Results for the band gaps of crystals of space group P6_3/mmc

Using PySCF 2.15.1 and B3LYP, we determined the band gaps of 7 crystals of space group P6_3/mmc. The table summarizes these results. The calculations were carried out on structures relaxed with PBEsol. Unlike the other columns, the mean atomic mass was derived from the formula rather than calculated.

| crystal | band gap (eV) | mean atomic mass (u) |
|---|---|---|
| C | 5.328 | 12.01 |
| Cs2S | 3.895 | 99.29 |
| Cs2Se | 3.525 | 114.93 |
| ScN | 1.892 | 29.48 |
| Ge | 0.858 | 72.63 |
| RuGe | 0.000 | 86.85 |
| Cs2Te | 3.156 | 131.14 |

The calculations placed C at the top of the range in band gap, with 5.328 eV, and RuGe at the bottom, with 0.000 eV. Within this set of crystals, the mean atomic mass showed no clear dependence on the band gap. Replacing one element by the next heavier member of its group decreased the band gap at each step: Cs2S 3.895 eV, Cs2Se 3.525 eV, Cs2Te 3.156 eV.